Crystals of space group R3m that contain tin: estimated Vickers hardness and elastic constant C44

Listed below are 12 crystals of space group R3m that contain tin. Their estimated Vickers hardness and elastic constant C44 were calculated in UPET with PET-MAD-S 1.6.

| crystal | estimated Vickers hardness (GPa) | C44 (GPa) |
|---|---|---|
| SiGeSn2 | 3.50 | 22 |
| Si4GeSn5 | 3.99 | 24 |
| Si9GeSn6 | 4.87 | 26 |
| Ge4Sn7C3 | 5.13 | 27 |
| Si4Ge7Sn3 | 5.34 | 31 |
| Si3Ge3Sn2C2 | 6.67 | 43 |
| Si6GeSn | 6.82 | 41 |
| Si9Sn | 7.32 | 43 |
| Si12Ge3Sn | 7.34 | 43 |
| Si12GeSn | 7.48 | 44 |
| Si6SnC | 8.49 | 52 |
| Si3GeSn2N8 | 23.74 | 146 |

Si3GeSn2N8 tops the table in elastic constant C44 with 146 GPa, and SiGeSn2 comes last with 22 GPa. Mostly, a crystal with a higher estimated Vickers hardness also has a higher elastic constant C44. An exception is Si6GeSn: its estimated Vickers hardness is higher than that of Si3Ge3Sn2C2 (6.82 GPa against 6.67 GPa), yet its elastic constant C44 is lower (41 GPa against 43 GPa).